**Calculated density and effective electron mass for crystals of three elements**

Calculated values of density and effective electron mass for 9 crystals of three elements follow. Method: rSCAN, program: GPAW 26.7.0.

```
crystal,density (g/cm³),electron mass (mₑ)
YAlP2 (P3m1),2.9,0.573
B2SbP (P-4m2),5.0,0.315
Mg3AsP (Cmme),2.6,0.295
Cu3SbS4 (I-43m),5.1,0.177
MgZn2Te3 (P3m1),4.9,0.129
MgZn2S3 (P3m1),3.4,0.213
TaIrGe (half-Heusler),13.9,0.281
Rb2TeBr6 (Fm-3m),4.1,0.406
ScNiSb (half-Heusler),6.7,0.810
```

In this set, effective electron mass shows no clear dependence on density.